Worked example: net spin moment per atom and band gap on the k-point mesh for crystals that contain oxygen

Below are 9 crystals that contain oxygen. Their net spin moment per atom and band gap on the k-point mesh were computed at the r2SCAN level with VASP. The crystal structures were relaxed beforehand with PBE+U. A gap below 0.1 eV counts as zero. One column is not a calculated result. The mean atomic mass follows from the formula of each crystal.

```
crystal     structure  net moment per atom (μB)  mean atomic mass (u)  gap on the k-point mesh (eV)
Cs3LaV2O8      P2_1/m                       0.0                  54.8                          3.82
Li2MnSi2O6       C2/c                       0.5                  20.1                          3.14
Ca3ScCrO6        R-3c                       0.0                  28.5                          2.82
La4Mn3O12         R-3                       0.5                  48.0                          1.28
MnCdSiO5         C2/c                       0.4                  34.4                          1.18
MnCd6O8         Fm-3m                       0.2                  57.2                          0.63
Ni2Te2O9         Fdd2                       0.2                  39.7                          0.00
Ca2LaMn3O7       Pmmm                       0.0                  38.1                          0.00
Cr3PbO4F6       Fm-3m                       0.4                  38.7                          0.00
```

Does the mean atomic mass follow the band gap on the k-point mesh? For these crystals, no clear pattern emerges.